The density and mean nearest-neighbour distance of 8 crystals of two elements are tabulated below. I obtained them from calculations with PET-OMat-S, carried out in UPET. The mean atomic mass in the table is not a calculated result. It follows directly from the chemical formula.

\begin{tabular}{lrrr}
\hline
crystal & density (g/cm³) & mean atomic mass (u) & mean nearest-neighbour distance (Å) \\
\hline
Na3P (ReO3 type) & 1.0 & 25 & 2.7530 \\
Li3N (P6/mmm) & 1.3 & 9 & 2.0162 \\
LiGe (I4\_1/amd) & 4.1 & 40 & 2.7028 \\
SO3 (R-3c) & 4.1 & 20 & 1.6989 \\
YMg (P-6m2) & 3.3 & 57 & 3.3287 \\
NbCu (WC type) & 8.3 & 78 & 2.7818 \\
GeSn (NiAs type) & 6.3 & 96 & 2.9400 \\
AlP (P6\_3/mmc) & 2.4 & 29 & 2.3694 \\
\hline
\end{tabular}

Crystals with a larger mean nearest-neighbour distance tend to have a higher mean atomic mass as well, though not in every case. I find that Na3P and LiGe break the tendency. Na3P has the larger mean nearest-neighbour distance (2.7530 Å to 2.7028 Å), while its mean atomic mass, 25 u, is lower than that of LiGe, 40 u. The mean nearest-neighbour distance ranges from 1.6989 Å for SO3 to 3.3287 Å for YMg.